Computed mean nearest-neighbour distance and surface energy in films that contain cadmium

The table below lists the mean nearest-neighbour distance and surface energy of 7 films that contain cadmium, which I calculated with r2SCAN in the unnamed plane-wave code.

| crystal | crystal structure | film | mean nearest-neighbour distance (Å) | surface energy (J/m²) |
|---|---|---|---|---|
| ThCd3(0001) | P6_3/mmc | 7.3 Å | 3.1254 | 1.03 |
| NbCd3(111) | Cu3Au type | 12.2 Å | 2.9609 | 1.48 |
| Na2CdSi(110) | F-43m | 12.3 Å | 2.8799 | 0.39 |
| CdTe(11-20) | wurtzite | 11.7 Å | 2.7959 | 0.24 |
| CdSe(110) | rock salt | 9.9 Å | 2.7479 | 0.64 |
| MgZn2Cd2Te5(11-20) | R3m | 6.7 Å | 2.6781 | 0.31 |
| Cd2PCl(11-20) | R3m | 6.5 Å | 2.4651 | 0.29 |

There was a general tendency for a larger mean nearest-neighbour distance to go with a higher surface energy. One exception was CdTe(11-20): its mean nearest-neighbour distance was larger than that of MgZn2Cd2Te5(11-20) (2.7959 Å against 2.6781 Å), yet its surface energy was lower (0.24 J/m² against 0.31 J/m²). ThCd3(0001) had the largest mean nearest-neighbour distance in the table (3.1254 Å), and Cd2PCl(11-20) had the smallest mean nearest-neighbour distance (2.4651 Å).